## Films with (10-10) faces that contain rhodium: surface energy and density of states near the Fermi level

Here we collect 6 films with (10-10) faces that contain rhodium together with their surface energy and density of states near the Fermi level. Every value was calculated with r2SCAN, using the unnamed code.

| crystal | crystal structure | film | surface energy (J/m²) | DOS within 0.2 eV of the Fermi level (states/eV per atom) |
|---|---|---|---|---|
| PtRh(10-10) | R-3m | 4.7 Å | 2.1 | 1.68 |
| ThRh2(10-10) | P6_3/mmc | 12.1 Å | 1.6 | 0.58 |
| ThAlRh(10-10) | P-62m | 18.4 Å | 1.5 | 0.64 |
| ThGaRh(10-10) | P-62m | 18.4 Å | 1.5 | 0.64 |
| RhPb(10-10) | P6/mmm | 11.4 Å | 1.1 | 0.57 |
| Li2Ga4PtRh(10-10) | R-3m | 5.0 Å | 1.0 | 0.38 |

Of all the crystals in the table, PtRh(10-10) has the highest density of states near the Fermi level, 1.68 states/eV per atom, and Li2Ga4PtRh(10-10) the lowest, 0.38 states/eV per atom. In most of the table, the density of states near the Fermi level grows with the surface energy, so that a higher surface energy tends to come with a higher density of states near the Fermi level. ThRh2(10-10) and ThAlRh(10-10) go against this. Although ThRh2(10-10) has the higher surface energy of the two (1.6 J/m² and 1.5 J/m²), its density of states near the Fermi level of 0.58 states/eV per atom is lower than the 0.64 states/eV per atom of ThAlRh(10-10).